Calculations with PET-OMat-S in UPET 0.3.1 gave the longitudinal speed of sound and maximum zone-centre phonon frequency without LO shift of 12 crystals of space group P4/mmm that contain ruthenium, which are listed in the table.

```
crystal   longitudinal speed of sound (km/s)  max. phonon at Γ, no LO shift (cm⁻¹)
Al2CuRu                                 6.31                                 412.5
Al5Co4Ru                                6.99                                 396.6
TaAl2Ru3                                5.92                                 371.6
TiNbRu2                                 5.91                                 290.3
TiGaRu2                                 5.85                                 253.9
Ga2IrRu                                 5.01                                 238.4
TaCo2Ru                                 5.55                                 231.6
TaCu2Ru                                 4.89                                 228.0
NiAg2Ru                                 4.22                                 212.8
TaRhRu2                                 5.50                                 204.9
TaNbRu6                                 5.74                                 195.6
NbRu                                    5.39                                 148.3
```

A higher longitudinal speed of sound tended to go with a higher maximum zone-centre phonon frequency without LO shift. Against this, TaNbRu6 had a higher longitudinal speed of sound than Ga2IrRu (5.74 km/s and 5.01 km/s), while its maximum zone-centre phonon frequency without LO shift was lower (195.6 cm⁻¹ and 238.4 cm⁻¹). The highest maximum zone-centre phonon frequency without LO shift in the table belonged to Al2CuRu (412.5 cm⁻¹), the lowest to NbRu (148.3 cm⁻¹).